The table below lists the band gap and effective hole mass of 6 crystals that contain scandium, calculated with PBEsol in SIESTA 5.4.2. You do not need a calculation for the mean atomic mass: it is determined by the formula alone.

<table>
<tr><th>crystal</th><th>band gap (eV)</th><th>hole mass (mₑ)</th><th>mean atomic mass (u)</th></tr>
<tr><td>LaScO3 (R3c)</td><td>4.193</td><td>1.070</td><td>46</td></tr>
<tr><td>Sc3GaIn3N7 (R3m)</td><td>0.551</td><td>0.476</td><td>46</td></tr>
<tr><td>La2ScAlO6 (C2/m)</td><td>3.913</td><td>1.443</td><td>45</td></tr>
<tr><td>ScBiH6 (Fm-3m)</td><td>1.618</td><td>0.403</td><td>32</td></tr>
<tr><td>ScZnAlO4 (Imma)</td><td>3.463</td><td>0.927</td><td>29</td></tr>
<tr><td>Sc2AlN3 (R3)</td><td>1.281</td><td>0.447</td><td>26</td></tr>
</table>

- The largest band gap in the table belongs to LaScO3 and the smallest band gap to Sc3GaIn3N7.
- In most cases, the crystals whose band gap is larger are also those whose effective hole mass is larger.
- Not every pair fits. Take ScBiH6 (band gap 1.618 eV, effective hole mass 0.403 mₑ) and Sc3GaIn3N7 (band gap 0.551 eV, effective hole mass 0.476 mₑ): ScBiH6 has the larger band gap, yet its effective hole mass is smaller.
- Averaged over the 3 crystals that contain oxygen, the band gap comes to 3.856 eV. The other crystals average 1.150 eV.